### Table of calculated density of states near the Fermi level and Fermi velocity for crystals that contain aluminium

Calculations with RPBE in SIESTA were carried out for 12 crystals that contain aluminium. The table gives the resulting density of states near the Fermi level and Fermi velocity. The geometries were taken from an earlier relaxation carried out with PBE. The mean atomic mass is obtained from the composition and does not depend on the calculations.

| crystal | DOS within 0.2 eV of the Fermi level (states/eV per atom) | mean atomic mass (u) | mean Fermi velocity (×10⁵ m/s) |
|---|---|---|---|
| Al2CoCu (P4/mmm) | 0.34 | 44.1 | 6.034 |
| Al2NiCu (P4/mmm) | 0.24 | 44.1 | 8.895 |
| Al2CoPt (P4/mmm) | 0.32 | 77.0 | 6.908 |
| Al2CuIr (P4/mmm) | 0.28 | 77.4 | 6.607 |
| Al2CuPt (P4/mmm) | 0.29 | 78.1 | 7.911 |
| AlRh (CsCl type) | 0.29 | 64.9 | 5.552 |
| AlCo (CsCl type) | 0.43 | 43.0 | 2.795 |
| Al2CuAg (P-6m2) | 0.26 | 56.3 | 8.919 |
| Al3Ag (Cu3Au type) | 0.34 | 47.2 | 13.071 |
| LiAl (Fd-3m) | 0.17 | 17.0 | 5.659 |
| Al2Cu (CdI2 type) | 0.23 | 39.2 | 10.598 |
| Al2CuRh (P4/mmm) | 0.31 | 55.1 | 6.991 |

In this table, the density of states near the Fermi level shows no clear dependence on the Fermi velocity. No crystal in the table exceeds the density of states near the Fermi level of AlCo, which is 0.43 states/eV per atom, and none falls below that of LiAl, which is 0.17 states/eV per atom.